Results for crystals that contain oxygen: net spin moments per atom

The net spin moments per atom of 15 crystals that contain oxygen were computed at the rSCAN level with VASP. The table below collects the results. The crystal structures had been relaxed with PBEsol before these calculations. Unlike the other columns, the mean atomic mass was obtained from the formula alone.

| crystal | structure | mean atomic mass (u) | net moment per atom (μB) |
|---|---|---|---|
| Mn2SiO4 | spinel | 29 | 1.429 |
| AlFe2O4 | spinel | 29 | 1.286 |
| AlGaFe4O8 | F-43m | 32 | 1.286 |
| KGdSn2O6 | P4/mmm | 53 | 0.700 |
| BaSrMn2O6 | P-6m2 | 43 | 0.600 |
| AlFeBi2O6 | R3 | 60 | 0.500 |
| TaFePb2O6 | Pmma | 75 | 0.500 |
| MnNiAs2O6 | R3m | 36 | 0.496 |
| SrFe2P4O14 | P-1 | 26 | 0.476 |
| MgTi4CdO8 | F-43m | 33 | 0.280 |
| Ca2HfRuO6 | I4/m | 46 | 0.200 |
| Y2Co2S3O3 | P-4m2 | 44 | 0.197 |
| NaCrO2 | C2/m | 27 | 0.000 |
| CrAuO2 | C2/m | 70 | 0.000 |
| TaVO4 | Cmmm | 49 | 0.000 |

The 3 crystals that contain aluminium had a mean net spin moment per atom of 1.024 μB, the others one of 0.406 μB. No clear relation between mean atomic mass and net spin moment per atom was seen in this table.